Using PBEsol in the unnamed code, we calculated the distance to the site's neighbours and maximum gap near the Fermi level of 8 point defects in crystals that contain chlorine, and the results are listed below.

| crystal | crystal structure | defect | mean distance to neighbours (Å) | max. gap near the Fermi level (eV) |
|---|---|---|---|---|
| InAgAsCl | P3m1 | 11.1% Zn | 2.4041 | 0.27 |
| CrClO | – | Sn-doped, sheet, cell of 24 atoms | 2.2679 | 0.64 |
| Ag5PS4Cl2 | Amm2 | Ge-doped, cell of 48 atoms | 2.2323 | 1.22 |
| K2PtCl4 | P4/mmm | Br-doped, cell of 28 atoms | 2.4210 | 1.82 |
| CsNiCl3 | P6_3/mmc | 25% Cu | 2.4399 | 2.50 |
| LuYCl6 | – | Te-doped, sheet, cell of 32 atoms | 3.0310 | 2.63 |
| Ac2BrClO2 | P4mm | I-doped, cell of 24 atoms | 3.7021 | 3.95 |
| AcCl3 | P6_3/m | 25% Sr | 3.0149 | 5.09 |

On the whole, distance to the site's neighbours and maximum gap near the Fermi level go together here: where the distance to the site's neighbours is larger, the maximum gap near the Fermi level is usually larger too. Exceptions exist. Take InAgAsCl with 11.1% Zn: its distance to the site's neighbours, 2.4041 Å, is larger than that of Ge-doped Ag5PS4Cl2, 2.2323 Å. Yet its maximum gap near the Fermi level, 0.27 eV, is smaller than that of Ge-doped Ag5PS4Cl2, 1.22 eV. Of all entries, AcCl3 with 25% Sr has the largest maximum gap near the Fermi level at 5.09 eV, and InAgAsCl with 11.1% Zn has the smallest maximum gap near the Fermi level at 0.27 eV.